The band gap and volume per atom shown in the table for 9 crystals that contain iridium are not measured but computed, using HSE06 as implemented in VASP. The column for mean atomic mass stands apart from the rest, because it is determined by the formula rather than obtained from the calculations.

```
crystal     structure  band gap (eV)  volume per atom (Å³)  mean atomic mass (u)
TiIrAs   half-Heusler           1.71                 16.88                 105.0
TaIrSn   half-Heusler           1.63                 19.61                 164.0
ZrIrAs   half-Heusler           1.21                 18.89                 119.5
AuIrTe2          R-3m           0.80                 27.07                 161.1
HfIrAs   half-Heusler           0.38                 18.55                 148.5
PtIrSi   half-Heusler           0.00                 14.81                 138.5
Al2Ir    antifluorite           0.00                 16.68                  82.1
Al4CuIr          Pmmn           0.00                 16.50                  60.6
AlIr        CsCl type           0.00                 13.33                 109.6
```

The table suggests that the band gap follows the volume per atom in the same direction, so that a larger volume per atom generally goes along with a larger band gap. AuIrTe2 and TiIrAs run against this tendency. AuIrTe2 has the larger volume per atom (27.07 Å³ against 16.88 Å³), while its band gap of 0.80 eV is smaller than the 1.71 eV of TiIrAs. A close similarity in volume per atom does not guarantee one in band gap. TiIrAs (16.88 Å³) and Al2Ir (16.68 Å³) are a case in point, with a band gap of 1.71 eV and 0.00 eV. A clear group trend appears in TiIrAs 1.71 eV, ZrIrAs 1.21 eV, HfIrAs 0.38 eV: as one element is exchanged for its heavier neighbour in the same group, the band gap drops at every step.